Crystals of space group C2/m that contain ruthenium compared by Young's modulus and minimum optical phonon frequency

We calculate the Young's modulus and minimum optical phonon frequency of 13 crystals of space group C2/m that contain ruthenium with PET-OMat-S, using UPET, and collect the results in the table below.

| crystal | Young's modulus (GPa) | min. optical phonon at Γ (cm⁻¹) |
|---|---|---|
| Ni2CuRu2 | 254.0 | 140 |
| CoNi2Ru | 260.7 | 131 |
| Co2IrRu | 351.4 | 128 |
| Rh2Ru5 | 426.1 | 127 |
| Cu3Ru | 163.4 | 106 |
| CoIr2Ru3 | 452.2 | 105 |
| Ni3RuSi8 | 113.4 | 90 |
| Ni7RuSi4 | 195.9 | 86 |
| Ni3RuN | 165.6 | 76 |
| Ru3OsSb8 | 177.3 | 66 |
| Al8PtRh2Ru | 164.6 | 55 |
| Co3RuSi8 | 132.4 | 44 |
| Sr3Ru2S7 | 53.0 | −104 |

Crystals with a higher Young's modulus tend to have a higher minimum optical phonon frequency as well, although the trend is not strict. The tendency does not hold for CoIr2Ru3 and Ni2CuRu2. With a Young's modulus of 452.2 GPa, CoIr2Ru3 exceeds Ni2CuRu2 (254.0 GPa) in this respect, but its minimum optical phonon frequency of 105 cm⁻¹ is lower than that of Ni2CuRu2, which is 140 cm⁻¹. Of all crystals listed, Ni2CuRu2 shows the highest minimum optical phonon frequency, at 140 cm⁻¹, while Sr3Ru2S7 shows the lowest, at −104 cm⁻¹.

Negative entries in the table denote imaginary phonon frequencies, which show that the structure is not stable in this form.